Calculated formation energy, bulk modulus and lattice parameter a of crystals of space group Pm-3m that contain sulfur

Listed are 11 crystals of space group Pm-3m that contain sulfur together with their formation energy, bulk modulus and lattice parameter a. The values were calculated in the unnamed plane-wave code with r2SCAN. The column giving the mean atomic mass follows from the formula and therefore carries no computational uncertainty.

\begin{tabular}{lrrrr}
\hline
crystal & mean atomic mass (u) & formation energy (eV/atom) & bulk modulus (GPa) & a (Å) \\
\hline
Sc4Se3S & 56.1 & -1.885 & 92 & 5.4007 \\
CaSn3S4 & 65.6 & -0.933 & 59 & 5.7865 \\
Sr4TeS3 & 71.8 & -2.290 & 46 & 6.2386 \\
Zr4Se3S & 79.2 & -1.250 & 121 & 5.4164 \\
Sn3PbS4 & 86.4 & -0.466 & 59 & 5.8542 \\
Sr4Te3S & 95.7 & -2.085 & 38 & 6.5669 \\
La4Se3S & 103.1 & -2.295 & 76 & 6.0555 \\
Lu3PbS4 & 107.5 & -1.586 & 90 & 5.5273 \\
Yb4SeS3 & 108.4 & -2.411 & 64 & 5.6292 \\
Yb4Se3S & 120.1 & -2.304 & 58 & 5.7614 \\
Lu4Se3S & 121.1 & -1.835 & 97 & 5.5484 \\
\hline
\end{tabular}

The bulk modulus and the lattice parameter a tend to move in opposite directions: where the bulk modulus is higher, the lattice parameter a is mostly smaller. One departure from this pattern concerns La4Se3S and Yb4Se3S. The bulk modulus of La4Se3S is higher (76 GPa against 58 GPa), while its lattice parameter a is larger (6.0555 Å against 5.7614 Å). With 121 GPa, Zr4Se3S shows the highest bulk modulus of the set, while Sr4Te3S, with 38 GPa, shows the lowest. Separating the 6 crystals that contain selenium from the others gives mean bulk modulus values of 85 GPa and 58 GPa respectively.